Distance to the site's neighbours and change in volume per atom of point defects in crystals that contain zinc from calculation

Calculations with Quantum ESPRESSO 7.5 at the AM05 level yielded the distance to the site's neighbours and change in volume per atom reported below for 6 point defects in crystals that contain zinc.

```
crystal    crystal structure    defect  mean distance to neighbours (Å)  change in volume (%)
Zn6TeSeS4               P3m1  16.7% Al                             2.37                 1.540
Zn3Al2S6                  R3   16.7% P                             2.33                 0.398
MgZn2CdO4               P3m1   12.5% N                             2.04                −0.648
ZnS                 wurtzite     25% P                             2.35                −0.356
MgZnSe2               P6_3mc    25% Sb                             2.90                 2.684
TiZnIr2              Heusler     25% W                             2.63                 1.255
```

The largest distance to the site's neighbours in the table is found for MgZnSe2 with 25% Sb, at 2.90 Å, and the smallest for MgZn2CdO4 with 12.5% N, at 2.04 Å. A larger distance to the site's neighbours is mostly found in crystals whose change in volume per atom is also larger. Not all pairs follow the trend. For Zn6TeSeS4 with 16.7% Al, the change in volume per atom is larger than for TiZnIr2 with 25% W (1.540 % against 1.255 %), while the distance to the site's neighbours of Zn6TeSeS4 with 16.7% Al (2.37 Å) is smaller than that of TiZnIr2 with 25% W (2.63 Å).